## Computed band gap and volume per atom for a set of crystals of space group R-3m

Listed: band gap and volume per atom of 10 crystals of space group R-3m. All values were calculated with AM05 in Quantum ESPRESSO.

```
crystal  band gap (eV)  volume per atom (Å³)
AlCuO2           0.398                   9.3
Ba2PCl           1.215                  35.0
RbLaO2           3.469                  19.6
PdRh             0.000                  14.0
AlPt             0.000                  14.6
ZnAu             0.000                  15.5
NiPt             0.000                  12.9
MgZnO2           2.524                   9.6
SnPbTe2          0.264                  32.5
Au               0.000                  17.0
```

A mean band gap of 2.130 eV is found for the 3 crystals that contain oxygen, against 0.211 eV for the rest. No clear relation between the volume per atom and the band gap is seen in this table.